## Table of birefringence, minimum direct gap, maximum zone-centre phonon frequency without LO shift and minimum optical phonon frequency for crystals that contain magnesium

The following table contains the calculated birefringence, minimum direct gap, maximum zone-centre phonon frequency without LO shift and minimum optical phonon frequency for 9 crystals that contain magnesium. All values were obtained with r2SCAN in the unnamed plane-wave code.

| crystal | structure | birefringence, extraordinary less ordinary index | minimum direct gap (eV) | max. phonon at Γ, no LO shift (cm⁻¹) | min. optical phonon at Γ (cm⁻¹) |
|---|---|---|---|---|---|
| MgCO3 | R-3c | -0.1768 | 6.4 | 1458.2 | 218 |
| Ca2MgO3 | P-3m1 | -0.0008 | 5.2 | 570.9 | 166 |
| K2MgH4 | I4/mmm | -0.0248 | 4.4 | 1185.8 | 114 |
| MgH2 | Pa-3 | 0.0000 | 3.9 | 1334.3 | 154 |
| Li2MgZrO4 | I-4m2 | 0.0316 | 3.9 | 546.4 | -81 |
| MgSe | P4_2/mnm | -0.0027 | 3.3 | 316.5 | 27 |
| MgTe | wurtzite | 0.0215 | 3.2 | 266.7 | 42 |
| NaMg2AlTe4 | I-42m | 0.0230 | 2.9 | 309.5 | 47 |
| Mg2InAgS4 | I-42m | -0.0313 | 2.2 | 344.0 | 58 |

The minimum direct gap ranged from 2.2 eV for Mg2InAgS4 to 6.4 eV for MgCO3. The maximum zone-centre phonon frequency without LO shift tended to be higher where the minimum direct gap was larger, with some exceptions. For Ca2MgO3 and MgH2, the relation was reversed: Ca2MgO3 had the larger minimum direct gap (5.2 eV, compared with 3.9 eV), yet its maximum zone-centre phonon frequency without LO shift (570.9 cm⁻¹) was lower than that of MgH2 (1334.3 cm⁻¹). Imaginary frequencies were given as negative entries in the phonon table, and they showed that the structure was not stable as modelled.